Calculations with PET-MAD-S 1.6+D3(BJ) in UPET supply the densities of 8 crystals of space group I4_1/a, and these values make up the table below. The mean atomic mass is given for reference. It is determined by the formula rather than by the calculations.

```
crystal  density (g/cm³)  mean atomic mass (u)
BaMoS4               3.6                    60
LiYF4                4.0                    29
LaNbO4               5.9                    49
NbO2                 6.0                    42
LiLuF4               6.3                    43
BiVO4                7.1                    54
BiAsO4               7.7                    58
ZrHfO4               8.3                    56
```

The density is highest for ZrHfO4, which reaches 8.3 g/cm³, and lowest for BaMoS4, which has 3.6 g/cm³. For these crystals, knowing the mean atomic mass tells us little about the density. Averaged over the 5 crystals that contain oxygen, the density is 7.0 g/cm³. For the remaining crystals the mean is 4.6 g/cm³.